Comparing density and volume per atom across crystals of space group Imm2

We calculated density and volume per atom for 16 crystals of space group Imm2. The method was AM05 and the program was SIESTA 5.4.2. The results are collected in the table below. The mean atomic mass is not a calculated result. It follows directly from the formula of each crystal.

| crystal | density (g/cm³) | volume per atom (Å³) | mean atomic mass (u) |
|---|---|---|---|
| TiW3N2 | 14.737 | 11.78 | 105 |
| TiMo3N2 | 8.620 | 11.68 | 61 |
| AlIn2SbAs2 | 5.046 | 28.97 | 88 |
| TiVMoN3 | 7.074 | 9.26 | 39 |
| Ga2S3 | 3.572 | 21.90 | 47 |
| TiCr3N2 | 6.601 | 9.72 | 39 |
| Ga3SbAs2 | 5.314 | 25.04 | 80 |
| AlIn2Sb3 | 5.194 | 33.14 | 104 |
| Ta2W2Si7Ge | 9.873 | 14.00 | 83 |
| Ga2InAs3 | 5.326 | 24.89 | 80 |
| Zn3Cd2O5 | 6.193 | 13.43 | 50 |
| Ga4InAs5 | 5.235 | 24.37 | 77 |
| Si3Sn2C | 4.514 | 20.46 | 56 |
| In3SbAsP | 5.294 | 29.91 | 95 |
| AlIn2P3 | 4.040 | 23.95 | 58 |
| NbSbCS | 6.332 | 16.96 | 65 |

Of all the crystals here, AlIn2Sb3 has the largest volume per atom, with 33.14 Å³. The smallest volume per atom is found for TiVMoN3, with 9.26 Å³. Compare the columns for density and volume per atom. Where the density is higher, the volume per atom is mostly smaller. Not every pair fits. Compare In3SbAsP (density 5.294 g/cm³, volume per atom 29.91 Å³) with Ga2S3 (density 3.572 g/cm³, volume per atom 21.90 Å³). The density is higher for In3SbAsP, and yet the volume per atom is larger. At first sight it is odd that In3SbAsP is denser than Ga2S3, since it has the larger volume per atom. The mean atomic mass explains it. It is 95 u for In3SbAsP and 47 u for Ga2S3. Because density is mass over volume, this difference outweighs the larger volume. The same kind of exception appears for Ga3SbAs2 and Si3Sn2C. Although Ga3SbAs2 has the higher density of the two (5.314 g/cm³ against 4.514 g/cm³), its volume per atom of 25.04 Å³ is larger than that of Si3Sn2C, which is 20.46 Å³. The atoms of Ga3SbAs2 take up more room than those of Si3Sn2C, yet Ga3SbAs2 is the denser of the two. The reason is that its atoms are heavier on average, 80 u against 56 u. Density is the mean atomic mass divided by the volume per atom, so the heavier atoms more than make up for the extra room. Of the crystals in the table, 4 contain nitrogen. These have a mean volume per atom of 10.61 Å³. The other crystals have a mean of 23.09 Å³.